Table of ionisation energy, minimum direct gap and mean nearest-neighbour distance for films with (010) faces

Below, the ionisation energy, minimum direct gap and mean nearest-neighbour distance are listed for 17 films with (010) faces. These values were obtained from calculations with PBEsol in GPAW.

| crystal | crystal structure | film | ionisation energy (eV) | minimum direct gap (eV) | mean nearest-neighbour distance (Å) |
|---|---|---|---|---|---|
| SrCl2(010) | – | 13 Å, Cl at the surface | 7.527 | 5.07 | 2.833 |
| KNa2Cl3(010) | Immm | 14.8 Å | 6.438 | 4.95 | 2.832 |
| Sr2BrCl3(010) | – | 13 Å, Br at the surface | 7.186 | 4.60 | 2.868 |
| Mg2SeS(010) | Pmmn | 5.3 Å | 5.324 | 2.47 | 2.572 |
| InBiS3(010) | P2_1/m | 3.9 Å | 5.919 | 2.21 | 2.485 |
| BaSnS2(010) | P2_1/c | 6.0 Å | 3.952 | 1.97 | 2.670 |
| Zn2CdHgS4(010) | Cm | 7.9 Å | 6.025 | 1.80 | 2.328 |
| Rb2S(010) | Pnma | 10.1 Å | 2.919 | 1.63 | 3.160 |
| AlIn2Sb2P(010) | Cm | 4.4 Å | 5.135 | 1.53 | 2.493 |
| AlGa2In2As5(010) | Cm | 8.2 Å | 5.074 | 1.10 | 2.484 |
| Bi3SbTe3S3(010) | Cm | 6.3 Å | 5.042 | 1.00 | 2.648 |
| AlGa2As3(010) | Cm | 18.1 Å | 5.046 | 0.97 | 2.453 |
| CdAs(010) | – | 8 Å, As at the surface | 4.628 | 0.73 | 2.551 |
| In6SbAs5(010) | Cm | 13.1 Å | 4.740 | 0.49 | 2.636 |
| Si2Ge2F(010) | – | 13 Å, H-capped, F at the surface | 6.657 | 0.43 | 2.097 |
| Al5InN6(010) | C2/m | 8.9 Å | 4.503 | 0.27 | 1.964 |
| Si6Ge3C(010) | Cm | 7.5 Å | 4.745 | 0.26 | 2.195 |

Of all crystals listed, SrCl2(010) has the largest minimum direct gap, at 5.07 eV, and Si6Ge3C(010) the smallest, at 0.26 eV. Where the minimum direct gap is larger, the mean nearest-neighbour distance is mostly larger too. An exception is seen with Zn2CdHgS4(010) and In6SbAs5(010): Zn2CdHgS4(010) has the larger minimum direct gap (1.80 eV against 0.49 eV), yet its mean nearest-neighbour distance (2.328 Å) is smaller than that of In6SbAs5(010) (2.636 Å). The tendency is also broken by InBiS3(010) and Bi3SbTe3S3(010). Although a larger minimum direct gap is found for InBiS3(010) (2.21 eV, compared with 1.00 eV for Bi3SbTe3S3(010)), its mean nearest-neighbour distance, 2.485 Å, is smaller than the 2.648 Å of Bi3SbTe3S3(010). Averaged over the 3 crystals that contain chlorine, the minimum direct gap comes to 4.87 eV. The other crystals give a mean of 1.20 eV.